The Fermi velocity and density of 7 crystals that contain aluminium are listed below. They were computed with CP2K, using PBE+D3.

```
crystal               mean Fermi velocity (×10⁵ m/s)  density (g/cm³)
AlCd (R-3m)                                    13.67             5.99
LiAlAg2 (Heusler)                              12.45             6.83
AlGaC (half-Heusler)                            9.81             4.33
AlGaSbN (Pmm2)                                  7.56             5.17
AlInAsN (Pmm2)                                  7.25             5.15
LiAlTe2 (Amm2)                                  6.13             4.57
GaAlP2 (P4/mmm)                                 5.94             4.00
```

The density ranges from 4.00 g/cm³ for GaAlP2 to 6.83 g/cm³ for LiAlAg2. As a tendency, the density is higher in crystals whose Fermi velocity is higher. This does not hold for every pair. AlGaC and AlInAsN go against this tendency. The Fermi velocity of AlGaC is higher, 9.81 ×10⁵ m/s against 7.25 ×10⁵ m/s. Yet its density is lower, 4.33 g/cm³ against 5.15 g/cm³. If only the 3 crystals that contain gallium are counted, the mean density is 4.50 g/cm³. The other crystals give a mean of 5.63 g/cm³.